The following table summarizes the electron–phonon coupling constant and lattice parameter c calculated for 12 crystals of space group P4/mbm, where every calculation used r2SCAN in the unnamed plane-wave code.

\begin{tabular}{lrr}
\hline
crystal & electron–phonon coupling λ & c (Å) \\
\hline
Zr2WSi2 & 0.26 & 3.79 \\
Zr2TiSi2 & 0.38 & 3.75 \\
Zr2NbSi2 & 0.17 & 3.75 \\
Zr2TaSi2 & 0.17 & 3.75 \\
TiNb2Si2 & 0.16 & 3.49 \\
TiTa2Si2 & 0.18 & 3.49 \\
Ti2VSi2 & 0.19 & 3.47 \\
Ti2TaSi2 & 0.21 & 3.41 \\
Nb3B2 & 0.21 & 3.29 \\
Ta3B2 & 0.21 & 3.29 \\
Mo3B2 & 0.67 & 3.14 \\
V3B2 & 0.18 & 3.01 \\
\hline
\end{tabular}

The electron–phonon coupling constant is largest for Mo3B2 (0.67) and smallest for TiNb2Si2 (0.16). Comparing the electron–phonon coupling constant with the lattice parameter c, we find no clear trend in this table.